A table of maximum atomic spin moment and maximum gap near the Fermi level for point defects in crystals that contain oxygen

What follows is a table of 13 point defects in crystals that contain oxygen with their maximum atomic spin moment and maximum gap near the Fermi level, each value calculated with PBEsol in VASP 6.6.1. I should add that the structures used here had already been relaxed with LDA.

```
crystal     crystal structure                                                                  defect  max. spin moment of an atom (μB)  max. gap near the Fermi level (eV)
Ti2NbVO8                   Cm                                              Pb-doped, cell of 36 atoms                              1.41                               1.146
ZrO2                 P4_2/nmc                                               P-doped, cell of 24 atoms                              0.25                               1.374
GeO2                   P3_221                                                                16.7% Al                              0.23                               3.224
NaAlH2CO5                Imma                                        F interstitial, cell of 41 atoms                              0.28                               5.240
InCuO2               P6_3/mmc                                                                 6.25% N                              0.18                               0.514
ZrHfO4                  P-4m2  Zr vacancy, −0.75% biaxial strain in the (001) plane, cell of 23 atoms                              0.52                               3.271
NaLiNb2O6                  R3                       Na-on-Nb antisite (site 2 of 2), cell of 40 atoms                              0.60                               2.206
Si2CO6                     C2                                              Al-doped, cell of 36 atoms                              0.11                               6.013
Si3GeO8                    C2                              Si vacancy (site 2 of 2), cell of 23 atoms                              0.77                               2.665
Be5CdO6                    Cm                              Be vacancy (site 3 of 5), cell of 35 atoms                              0.41                               2.820
WPbO4                  I4_1/a                                      W-on-Pb antisite, cell of 24 atoms                              1.30                               1.884
AgTcO4                 I4_1/a                                            Ag vacancy, cell of 23 atoms                              0.19                               1.487
BaSrTiSnO6              F-43m                                              La-doped, cell of 40 atoms                              0.22                               3.442
```

Of all the crystals in the table, Pb-doped Ti2NbVO8 has the largest maximum atomic spin moment, at 1.41 μB, while Al-doped Si2CO6 has the smallest, at 0.11 μB. I looked for a link between the maximum gap near the Fermi level and the maximum atomic spin moment, but within this table there is none that stands out.